### Crystals of space group Cm and their calculated band gaps

Calculated values of the band gaps for 18 crystals of space group Cm are summarized below. The calculations used PBE as implemented in ABINIT 10.8.3. The geometries were taken from a preceding relaxation with PBEsol. The column for the mean atomic mass is derived from the formula rather than from the calculations.

| crystal | mean atomic mass (u) | band gap (eV) |
|---|---|---|
| GeSn2Sb | 108 | 0.000 |
| ZnCd4Se5 | 91 | 0.687 |
| W3Si5Ge | 85 | 0.000 |
| Cd3HgS4 | 83 | 0.724 |
| GeSn2C | 81 | 0.000 |
| TaVH | 78 | 0.000 |
| ZnCd4S5 | 68 | 1.261 |
| AlIn3P4 | 62 | 1.148 |
| Ga2AsP | 61 | 0.982 |
| Al3SbAsP | 51 | 0.877 |
| AlIn2BP4 | 49 | 0.243 |
| Al3Ga3As2P4 | 47 | 1.365 |
| Al4Co3 | 41 | 0.000 |
| ScAlInBP4 | 40 | 0.000 |
| B4SbAsP2 | 38 | 0.585 |
| Al2GaInO6 | 33 | 2.680 |
| CrAlB3 | 22 | 0.000 |
| Al6PN5 | 22 | 0.698 |

- No systematic connection between the band gap and the mean atomic mass is apparent in these results.
- The band gap hardly distinguishes ZnCd4Se5 from Al6PN5, with 0.687 eV and 0.698 eV. Their mean atomic masses, however, are 91 u and 22 u.
- A mean band gap of 1.676 eV is found for the 3 crystals that contain gallium, compared with 0.415 eV for the rest.

These results do not indicate whether the crystals can all be made. Some of them have so far existed only on paper.